Crystals that contain lithium and their calculated mean nearest-neighbour distance, elastic constant C12 and maximum zone-centre phonon frequency without LO shift

For 8 crystals that contain lithium, the mean nearest-neighbour distance, elastic constant C12 and maximum zone-centre phonon frequency without LO shift were calculated with MACE-MPA-0+D3(BJ), using MACE 0.3.16, and are collected in the table that follows.

\begin{tabular}{lrrrr}
\hline
crystal & structure & mean nearest-neighbour distance (Å) & C12 (GPa) & max. phonon at Γ, no LO shift (cm⁻¹) \\
\hline
KLiO2 & P6\_3/mmc & 2.0415 & 150 & 797 \\
KLiS2 & P6\_3/mmc & 2.5641 & 122 & 437 \\
Li2TaVO6 & R-3 & 1.9194 & 74 & 858 \\
Li2TaAsO6 & R-3 & 1.8881 & 64 & 846 \\
LiNbS3 & R3c & 2.3506 & 50 & 423 \\
LiCl & wurtzite & 2.3562 & 24 & 375 \\
Li4I3Cl & P3m1 & 2.5783 & 19 & 411 \\
Li2ReCl6 & R-3 & 2.4108 & 15 & 323 \\
\hline
\end{tabular}

A general tendency may be observed here: the higher the maximum zone-centre phonon frequency without LO shift, the higher, as a rule, the elastic constant C12. One exception is Li2TaVO6. Its maximum zone-centre phonon frequency without LO shift of 858 cm⁻¹ exceeds the 797 cm⁻¹ of KLiO2, while its elastic constant C12, at 74 GPa, is lower than that of KLiO2, at 150 GPa.